Crystals of 5 elements compared by band gaps

For 13 crystals of 5 elements, the band gaps given here were computed with LAK, using VASP. Structural relaxation was done separately, with PBEsol, prior to the calculations reported here. Unlike the other columns, the mean atomic mass comes from the formula alone and not from the calculations.

```
crystal        structure  mean atomic mass (u)  band gap (eV)
ScInSiGeO7            P1                  33.9           4.18
Ba2SrCaZr4O12     I4/mmm                  48.0           3.96
BaSrPb2HF7          Amm2                  64.4           3.57
Sc2Al2GaInN6          Cm                  34.4           3.08
SrMgHfTiO6          Pmmm                  43.4           2.90
Li4Sc2BiSbS8         P-1                  44.1           1.47
Al2In6SbAsP6          Cm                  70.3           1.41
CsRbY2Cd2N4         P222                  67.7           0.63
Tl2CuAgSn4P8          C2                  81.4           0.38
NiPd2PtSi3Ge          Pm                  77.9           0.00
Ta4Nb4SiCN4         C222                  85.1           0.00
Ba3Pd6SbAs2P3         Cm                  94.3           0.00
BaSrFeBiO6         F-43m                  58.6           0.00
```

Taking only the 3 crystals that contain scandium, the band gap averages 2.91 eV, whereas the others average 1.28 eV. The mean atomic mass and the band gap largely move against each other, and a smaller band gap is found mostly among the crystals whose mean atomic mass is higher. Among the crystals that break the pattern are BaSrPb2HF7 and Li4Sc2BiSbS8, where a higher mean atomic mass for BaSrPb2HF7 (64.4 u against 44.1 u) goes with a larger band gap (3.57 eV against 1.47 eV). The same pattern is broken again by Al2In6SbAsP6 and BaSrFeBiO6. Here Al2In6SbAsP6 shows the higher mean atomic mass (70.3 u, while BaSrFeBiO6 has 58.6 u), and still the band gap of Al2In6SbAsP6, 1.41 eV, is larger than the 0.00 eV of BaSrFeBiO6.